## Results for crystals of space group Cm that contain phosphorus: formation energy, maximum zone-centre phonon frequency without LO shift and minimum optical phonon frequency

The formation energy, maximum zone-centre phonon frequency without LO shift and minimum optical phonon frequency of 20 crystals of space group Cm that contain phosphorus were computed with UPET 0.3.1, using PET-MAD-S 1.6, and are shown in the following table.

| crystal | formation energy (eV/atom) | max. phonon at Γ, no LO shift (cm⁻¹) | min. optical phonon at Γ (cm⁻¹) |
|---|---|---|---|
| Al2PN | -0.981 | 673.7 | 148.0 |
| WMoAs2P2 | -0.292 | 389.9 | 147.7 |
| TaNb3AsP3 | -1.000 | 378.0 | 133.0 |
| AlGa2P2N | -0.555 | 648.2 | 119.9 |
| Ta2Nb2AsP3 | -0.974 | 388.9 | 119.3 |
| Ta3Nb3AsP5 | -1.002 | 387.4 | 104.7 |
| Al2InAsP2 | -0.580 | 430.4 | 81.8 |
| Al2SbAs2P | -0.217 | 419.6 | 79.7 |
| Al4Ga3As6P | -0.551 | 406.1 | 69.6 |
| In2BAsP2 | -0.136 | 663.0 | 66.1 |
| AlIn2AsP2 | -0.471 | 408.5 | 65.5 |
| Ga7Sb3P4 | -0.336 | 357.9 | 55.9 |
| Ga2In3As2P3 | -0.397 | 347.0 | 53.7 |
| GaIn2Sb2P | -0.264 | 332.4 | 52.2 |
| InBPN | 0.044 | 1004.0 | 49.4 |
| Ga6Sb3As2P | -0.307 | 326.4 | 48.3 |
| In4Sb3P | -0.241 | 292.9 | 38.1 |
| AlGa3Bi3P | -0.080 | 390.7 | 37.2 |
| Al2In4SbP5 | -0.381 | 381.1 | 35.4 |
| In2B2PN3 | -0.064 | 1133.8 | -386.2 |

The highest formation energy in the table belongs to InBPN, at 0.044 eV/atom. The lowest belongs to Ta3Nb3AsP5, at -1.002 eV/atom. On the whole, a higher minimum optical phonon frequency goes together with a lower formation energy in this table. The tendency does not hold for In2BAsP2 and Al2In4SbP5. With 66.1 cm⁻¹ against 35.4 cm⁻¹, In2BAsP2 has the higher minimum optical phonon frequency, but with -0.136 eV/atom against -0.381 eV/atom, its formation energy is higher. WMoAs2P2 and Al4Ga3As6P form a further exception. Of the two, WMoAs2P2 has the higher minimum optical phonon frequency, 147.7 cm⁻¹ versus 69.6 cm⁻¹ for Al4Ga3As6P. Its formation energy, however, is higher: -0.292 eV/atom for WMoAs2P2 and -0.551 eV/atom for Al4Ga3As6P. The 3 crystals that contain niobium have a mean formation energy of -0.992 eV/atom. For the others, the mean is -0.342 eV/atom.

The table lists the phonon frequencies. A value below zero should be understood as an imaginary frequency, which shows that this form of the structure is not stable. These calculations say nothing about whether all of the crystals can be made, and several of them exist only on paper.